Calculations with SevenNet-0 in SevenNet 0.13.0 give the surface energy and mean nearest-neighbour distance for each of the 13 films that contain titanium in the table.

| crystal | crystal structure | film | surface energy (J/m²) | mean nearest-neighbour distance (Å) |
|---|---|---|---|---|
| Ti3Nb3Bi2(10-10) | R32 | 6.5 Å | 1.389 | 2.6974 |
| TiSe(001) | Pnma | 6.2 Å | 0.472 | 2.5781 |
| TiNbSi4(110) | F222 | 4.1 Å | 1.511 | 2.5333 |
| TiAs(11-20) | P6_3/mmc | 9.1 Å | 1.157 | 2.5140 |
| TiRhAs(110) | half-Heusler | 4.1 Å | 1.226 | 2.3846 |
| TiNiSi(001) | Pnma | 3.5 Å | 2.099 | 2.3745 |
| KLaTiO4(100) | P4/nmm | 3.8 Å | 0.599 | 2.0781 |
| TiMoC(100) | I-4m2 | 8.5 Å | 2.025 | 2.0538 |
| KLaTi2O6(100) | I-42m | 8.3 Å | 0.781 | 2.0185 |
| TiMoC2(11-20) | P-6m2 | 3.6 Å | 1.888 | 2.0070 |
| TiNbO4(100) | I-4m2 | 7.9 Å | 0.615 | 1.9204 |
| TiGeO4(100) | Cmmm | 9.7 Å | 0.600 | 1.8779 |
| Ti2N2O(110) | Cmc2_1 | 20.5 Å | 0.904 | 1.8532 |

No crystal in the table has a mean nearest-neighbour distance above that of Ti3Nb3Bi2(10-10), which is 2.6974 Å, and none has one below that of Ti2N2O(110), which is 1.8532 Å. The surface energy does not rise or fall with the mean nearest-neighbour distance in any consistent manner here. KLaTiO4(100) and TiMoC(100) almost share a mean nearest-neighbour distance (2.0781 Å, 2.0538 Å), while their surface energy values, 0.599 J/m² and 2.025 J/m², lie clearly apart.